Calculated defect formation energy, maximum shift of a host atom and outward shift of the neighbours of point defects in crystals that contain fluorine

Listed below are the defect formation energy, maximum shift of a host atom and outward shift of the neighbours of 12 point defects in crystals that contain fluorine. All values were obtained from calculations with r2SCAN in the unnamed code.

| crystal | crystal structure | defect | defect formation energy (eV) | max. shift of a host atom (Å) | mean outward shift of neighbours (Å) |
|---|---|---|---|---|---|
| CaF2 | fluorite | F vacancy, cell of 23 atoms | 0.667 | 0.015 | 0.01 |
| ThNa2F6 | P-62m | Th-on-Na antisite, cell of 27 atoms | 3.467 | 0.779 | 0.21 |
| CsHgF3 | P4/mmm | F vacancy (site 1 of 2), +2% biaxial strain in the (001) plane, cell of 29 atoms | 3.489 | 0.307 | 0.05 |
| CsAgF3 | I4/mcm | Cs vacancy, cell of 29 atoms | 5.485 | 0.099 | 0.03 |
| LiF | rock salt | Li vacancy, cell of 31 atoms | 7.399 | 0.087 | 0.09 |
| Ag2F | CdI2 type | Ag vacancy, cell of 26 atoms | -0.567 | 0.075 | 0.06 |
| BaZnAsF | P4/nmm | Zn vacancy, cell of 31 atoms | 1.929 | 0.098 | -0.01 |
| CaZnBiF | P4/nmm | Ca-on-Zn antisite, cell of 32 atoms | -0.829 | 0.147 | 0.11 |
| RbAsF6 | R-3 | F vacancy, cell of 23 atoms | 4.272 | 0.193 | -0.04 |
| K2SiF6 | Fm-3m | K vacancy, cell of 35 atoms | 7.881 | 0.079 | 0.07 |
| SrZnSbF | P4/nmm | F vacancy, cell of 31 atoms | 6.553 | 0.088 | 0.09 |
| Rb3KH2F2 | I4/mmm | Rb vacancy (next to 4 F and 2 H), cell of 31 atoms | 3.667 | 0.239 | 0.16 |

The lowest defect formation energy is obtained for the Ca-on-Zn antisite in CaZnBiF, with -0.829 eV, and the highest for the K vacancy in K2SiF6, with 7.881 eV. Within this table, the defect formation energy gives no clear indication of the maximum shift of a host atom.

Only neutral defects were considered, and the pure elements were taken as the source and sink of the exchanged atoms.